For 11 crystals that contain niobium, the table gives the mean nearest-neighbour distance and density as calculated with PBE in CP2K 2026.2. The mean atomic mass follows from the formula alone and is not a result of the calculations. These calculations do not establish that every crystal listed can be synthesised. Some are known only as theoretical structures.

| crystal | structure | mean nearest-neighbour distance (Å) | density (g/cm³) | mean atomic mass (u) |
|---|---|---|---|---|
| ZrNbO4 | R-3m | 2.179 | 6.299 | 41 |
| Sr4ScNbO8 | C2/m | 2.158 | 4.819 | 44 |
| NbCo3 | P6_3/mmc | 2.486 | 9.342 | 67 |
| Zr2NbO6 | Immm | 2.186 | 6.267 | 41 |
| ZrTi2NbN4 | Cmmm | 2.192 | 6.520 | 42 |
| NbW3 | R-3m | 2.781 | 15.796 | 161 |
| Nb5Cu4Si4 | I4/m | 2.451 | 7.250 | 64 |
| ScNbO4 | Pmn2_1 | 1.974 | 4.728 | 34 |
| Nb4Al6Ag3Si3 | Pmm2 | 2.656 | 5.987 | 59 |
| TiTa2NbC4 | Cmmm | 2.208 | 10.445 | 69 |
| Nb3B2 | P4/mbm | 2.231 | 7.837 | 60 |

The mean nearest-neighbour distance ranges from 1.974 Å for ScNbO4 to 2.781 Å for NbW3. The mean nearest-neighbour distance and the mean atomic mass follow a common tendency, with a larger mean nearest-neighbour distance generally going with a higher mean atomic mass. Nb4Al6Ag3Si3 departs from this trend: its mean nearest-neighbour distance is larger than that of TiTa2NbC4 (2.656 Å against 2.208 Å), yet its mean atomic mass is lower (59 u against 69 u).